The table below lists the effective electron mass and minimum direct gap of 19 crystals of three elements, calculated with vdW-DF-cx in SIESTA. Structural relaxation was done separately, with PBEsol, prior to the calculations reported here. The column of mean atomic masses is derived from the formulas and is independent of the calculations.

<table>
<tr><th>crystal</th><th>structure</th><th>electron mass (mₑ)</th><th>minimum direct gap (eV)</th><th>mean atomic mass (u)</th></tr>
<tr><td>Mg2TiO4</td><td>Imma</td><td>1.46</td><td>2.754</td><td>22.92</td></tr>
<tr><td>BAsO4</td><td>I-4</td><td>0.87</td><td>4.809</td><td>24.95</td></tr>
<tr><td>Hf3N2O3</td><td>Cmcm</td><td>0.87</td><td>3.385</td><td>76.44</td></tr>
<tr><td>Si2SnO6</td><td>C2</td><td>0.66</td><td>3.569</td><td>30.10</td></tr>
<tr><td>BaLi4P2</td><td>I4_1/amd</td><td>0.62</td><td>1.297</td><td>32.43</td></tr>
<tr><td>Li4SiO4</td><td>Cmcm</td><td>0.60</td><td>5.420</td><td>13.32</td></tr>
<tr><td>BaTiO3</td><td>cubic perovskite</td><td>0.56</td><td>1.919</td><td>46.64</td></tr>
<tr><td>InPO4</td><td>P3_121</td><td>0.50</td><td>3.241</td><td>34.96</td></tr>
<tr><td>BeSnO2</td><td>I-42d</td><td>0.47</td><td>0.831</td><td>39.93</td></tr>
<tr><td>Ba2SnO4</td><td>Pnma</td><td>0.40</td><td>3.036</td><td>65.34</td></tr>
<tr><td>KBiO2</td><td>P4mm</td><td>0.38</td><td>1.187</td><td>70.02</td></tr>
<tr><td>NaBiO2</td><td>P4mm</td><td>0.35</td><td>1.280</td><td>65.99</td></tr>
<tr><td>ZnBeO2</td><td>I-42d</td><td>0.35</td><td>2.863</td><td>26.60</td></tr>
<tr><td>AlInO3</td><td>R3c</td><td>0.29</td><td>2.437</td><td>37.96</td></tr>
<tr><td>HfSnO4</td><td>P-4m2</td><td>0.28</td><td>1.954</td><td>60.20</td></tr>
<tr><td>MnGa2O4</td><td>spinel</td><td>0.27</td><td>1.039</td><td>36.91</td></tr>
<tr><td>Ag5BrCl4</td><td>C2/m</td><td>0.25</td><td>1.233</td><td>76.11</td></tr>
<tr><td>ScInN2</td><td>Pmma</td><td>0.24</td><td>1.076</td><td>46.95</td></tr>
<tr><td>Si3GeSn</td><td>Cm</td><td>0.23</td><td>0.605</td><td>55.12</td></tr>
</table>

Sorting the table by effective electron mass shows the minimum direct gap changing in the same direction in most cases, if not in all. Not every pair follows it, however. For BeSnO2 the effective electron mass is 0.47 mₑ and for HfSnO4 it is 0.28 mₑ, so BeSnO2 has the larger effective electron mass, but its minimum direct gap of 0.831 eV is smaller than the 1.954 eV found for HfSnO4. The largest effective electron mass in the set belongs to Mg2TiO4 (1.46 mₑ), and the smallest belongs to Si3GeSn (0.23 mₑ).